The table lists maximum shift of a host atom, gap between filled and empty levels and defect formation energy for 9 point defects in crystals that contain oxygen, calculated with r2SCAN in the unnamed plane-wave code.

| crystal | crystal structure | defect | max. shift of a host atom (Å) | gap between filled and empty levels (eV) | defect formation energy (eV) |
|---|---|---|---|---|---|
| ThHf2O6 | P-31m | Hf interstitial, cell of 28 atoms | 0.3 | 0.5 | 4.01 |
| ZnO | P4_2/mnm | Zn interstitial, +3% biaxial strain in the (001) plane, cell of 33 atoms | 1.5 | 0.5 | 5.68 |
| MoO3 | Pnna | O interstitial, cell of 33 atoms | 0.7 | 1.8 | 4.39 |
| AlGaO3 | R-3 | Al-on-Ga antisite, cell of 40 atoms | 0.1 | 5.1 | −3.01 |
| WO3 | P4/nmm | W vacancy, cell of 31 atoms | 0.9 | 0.0 | 18.74 |
| MgZnCdO3 | P3m1 | Mg-on-Zn antisite (site 2 of 2), cell of 36 atoms | 0.0 | 0.9 | −2.47 |
| KClO3 | R3m | O vacancy, cell of 44 atoms | 0.2 | 3.9 | 1.12 |
| Al2O3 | R-3c | Al vacancy, cell of 39 atoms | 0.3 | 0.2 | 12.83 |
| Ga4CdO7 | C2/c | O interstitial, cell of 25 atoms | 0.8 | 2.7 | 1.71 |

The gap between filled and empty levels and the defect formation energy tend to move in opposite directions across the table. Compare the O interstitial in Ga4CdO7 with the Mg-on-Zn antisite in MgZnCdO3: gap between filled and empty levels 2.7 eV and 0.9 eV, defect formation energy 1.71 eV and −2.47 eV. Here the larger gap between filled and empty levels comes with the higher defect formation energy. The W vacancy in WO3 has the highest defect formation energy in the table, 18.74 eV, and the Al-on-Ga antisite in AlGaO3 the lowest, −3.01 eV.

All defects are taken as neutral, and the energies refer to atoms exchanged with the pure elements.